Here we turn to 12 films with (110) faces. Their band gap, surface energy and mean nearest-neighbour distance, as listed in the table, come from calculations with r2SCAN performed in GPAW.

| crystal | crystal structure | film | band gap (eV) | surface energy (J/m²) | mean nearest-neighbour distance (Å) |
|---|---|---|---|---|---|
| LiMgAs(110) | half-Heusler | 11.0 Å | 1.9 | 0.8 | 2.623 |
| CsCl(110) | CsCl type | 14.1 Å | 5.2 | 0.2 | 3.553 |
| TaVRu2(110) | P4/mmm | 6.2 Å | 0.0 | 2.8 | 2.582 |
| SnSe(110) | rock salt | 6.3 Å | 0.0 | 0.5 | 2.914 |
| Ga2GeS(110) | I-42d | 11.9 Å | 1.2 | 0.7 | 2.407 |
| Li(110) | bcc | 9.7 Å | 0.0 | 0.5 | 2.932 |
| BP(110) | zinc blende | 20.8 Å | 0.6 | 2.1 | 1.949 |
| Ta(110) | bcc | 11.6 Å | 0.0 | 2.5 | 2.796 |
| NaI(110) | rock salt | 6.8 Å | 3.7 | 0.3 | 3.172 |
| CdGeP2(110) | I-42d | 6.1 Å | 0.8 | 0.7 | 2.344 |
| InAs(110) | zinc blende | 6.5 Å | 0.7 | 0.6 | 2.630 |
| AlSb(110) | zinc blende | 6.6 Å | 0.3 | 0.7 | 2.659 |

The table shows a general tendency for the surface energy to decrease with increasing mean nearest-neighbour distance, even if individual crystals depart from it. A comparison of Ta(110) with Ga2GeS(110) runs the other way. With 2.796 Å against 2.407 Å, the mean nearest-neighbour distance of Ta(110) is larger, while its surface energy, 2.5 J/m² against 0.7 J/m², is higher. The surface energy ranges from 0.2 J/m² for CsCl(110) to 2.8 J/m² for TaVRu2(110). A close match in mean nearest-neighbour distance does not guarantee a similar surface energy. For TaVRu2(110) and InAs(110), the mean nearest-neighbour distance is 2.582 Å and 2.630 Å, whereas the surface energy is 2.8 J/m² and 0.6 J/m².